This step of the workflow collects the minimum optical phonon frequency and volume per atom of 11 crystals of space group C2/m, each calculated with SevenNet-0 using SevenNet.

```
crystal       min. optical phonon at Γ (cm⁻¹)  volume per atom (Å³)
Sc2Ge3Te3Se3                          -105.08                 26.70
MgTi2Se2S2                              69.45                 19.25
InSbOF5                                 29.14                 15.81
InBiOF5                                -78.48                 15.48
InAsOF5                                 26.41                 14.70
Ca2TaN3                                -33.53                 13.05
Fe4Ni3Pt                                79.66                 11.80
FeCo3                                  110.73                 11.07
Na2VNiO4                               110.47                 10.60
FeNi5O6                                120.92                  9.60
ScAl3Ga2N6                             184.41                  9.22
```

The minimum optical phonon frequency ranges from -105.08 cm⁻¹ for Sc2Ge3Te3Se3 to 184.41 cm⁻¹ for ScAl3Ga2N6. The volume per atom mostly runs against the minimum optical phonon frequency, so that a higher minimum optical phonon frequency tends to come with a smaller volume per atom. Ca2TaN3 and MgTi2Se2S2 are one counterexample. The minimum optical phonon frequency of MgTi2Se2S2 (69.45 cm⁻¹) is higher than that of Ca2TaN3 (-33.53 cm⁻¹), but the volume per atom of MgTi2Se2S2 (19.25 Å³) is larger than that of Ca2TaN3 (13.05 Å³). A frequency below zero in the phonon table is the usual way of writing an imaginary frequency, and it signals that the structure is not stable in this form.